## Calculated shear modulus, elastic constant C11 and mean nearest-neighbour distance of crystals that contain lithium

The following shear modulus, elastic constant C11 and mean nearest-neighbour distance of 9 crystals that contain lithium come from calculations I ran in UPET with PET-OMat-S.

| crystal | shear modulus (GPa) | C11 (GPa) | mean nearest-neighbour distance (Å) |
|---|---|---|---|
| Li2NdSm (Heusler) | 9.25 | 29 | 3.296 |
| LiAgSe (half-Heusler) | 9.65 | 58 | 2.716 |
| LiAlSe2 (R3m) | 16.09 | 70 | 2.380 |
| BaLi4N2 (I4_1/amd) | 17.08 | 128 | 2.106 |
| LiPd2Sn (Heusler) | 17.69 | 108 | 2.750 |
| LiBeSb (P4/nmm) | 18.26 | 93 | 2.648 |
| LiAl2HgPd4 (R-3m) | 27.90 | 184 | 2.597 |
| Li2Zn4NiPt (R-3m) | 32.26 | 167 | 2.544 |
| Li2MoGeO6 (R-3) | 103.63 | 283 | 1.926 |

I see a general tendency for shear modulus and elastic constant C11 to increase together. The tendency does not hold for LiBeSb and BaLi4N2. Although LiBeSb has the higher shear modulus, 18.26 GPa compared with 17.08 GPa, its elastic constant C11 of 93 GPa is lower than the 128 GPa of BaLi4N2.